The table below lists the net spin moment per atom, formation energy and lattice parameter a of 11 crystals of space group P31m, calculated with PBE+U in VASP. The mean atomic mass is not a result of the calculations. It follows directly from the formula.

```
crystal      net moment per atom (μB)  mean atomic mass (u)  formation energy (eV/atom)  a (Å)
Sr5MgV3O12                       0.14                 38.44                       -2.87  9.888
Na3V3B2O12                       0.00                 21.77                       -2.40  8.264
Na3V5O14                         0.00                 24.89                       -2.33  8.767
K3Nb3Ni2O12                      0.30                 35.27                       -2.21  9.615
K3V3C2O12                        0.10                 24.31                       -2.21  8.737
V5Tl3O14                         0.00                 49.63                       -2.13  8.820
V5Hg3O14                         0.02                 49.11                       -1.81  8.809
Rb3Cr5O9                         0.88                 38.85                       -1.72  9.025
V3In3Ni2O14                      0.00                 38.12                       -1.65  8.349
Cs3Co5O9                         0.23                 49.26                       -1.33  9.119
Mn5Tl3O14                        0.46                 50.54                       -1.29  8.655
```

As a rule, though not without exceptions, a higher mean atomic mass goes together with a higher formation energy in this table. An exception is Sr5MgV3O12: its mean atomic mass (38.44 u) is higher than that of K3V3C2O12 (24.31 u), yet its formation energy (-2.87 eV/atom) is lower than that of K3V3C2O12 (-2.21 eV/atom). A comparison of V5Tl3O14 with V3In3Ni2O14 also runs against the trend. With 49.63 u against 38.12 u, V5Tl3O14 has the higher mean atomic mass, but its formation energy of -2.13 eV/atom is lower than that of V3In3Ni2O14, which is -1.65 eV/atom. Although the mean atomic mass is almost identical for V5Tl3O14 (49.63 u) and Cs3Co5O9 (49.26 u), the formation energy differs markedly: -2.13 eV/atom against -1.33 eV/atom.

Whether each of these crystals can be synthesised is not something these calculations reveal, and some of them exist only on paper.